# Values of electron affinity and net spin moment per atom for single layers

Here we look at 9 single layers. For each one the table gives electron affinity and net spin moment per atom, calculated with HSE06 using VASP. Before these calculations, each structure had been relaxed with PBEsol.

| crystal | electron affinity (eV) | net moment per atom (μB) |
|---|---|---|
| CoBr2 | 3.86 | 1.000 |
| CrPS4 | 4.43 | 0.500 |
| MnCl2 | 3.11 | 1.667 |
| Na2ReBr6 | 4.63 | 0.333 |
| MnBi2Se4 | 4.30 | 0.714 |
| CrOF | 4.31 | 1.000 |
| CrGaBr6 | 4.33 | 0.375 |
| CrBrO | 3.96 | 1.000 |
| Na2ReI3Br3 | 4.61 | 0.333 |

A useful pair is CrOF and CrGaBr6. Their electron affinity is almost equal (4.31 eV and 4.33 eV), but the net spin moment per atom is 1.000 μB for CrOF and 0.375 μB for CrGaBr6. Sorting the rows by electron affinity reveals a pattern. Crystals whose electron affinity is larger tend to have a net spin moment per atom that is smaller, though not in every case. CrPS4 and CrGaBr6 go against this tendency. CrPS4 has the larger electron affinity of the two (4.43 eV and 4.33 eV), but its net spin moment per atom of 0.500 μB is larger than that of CrGaBr6, which is 0.375 μB.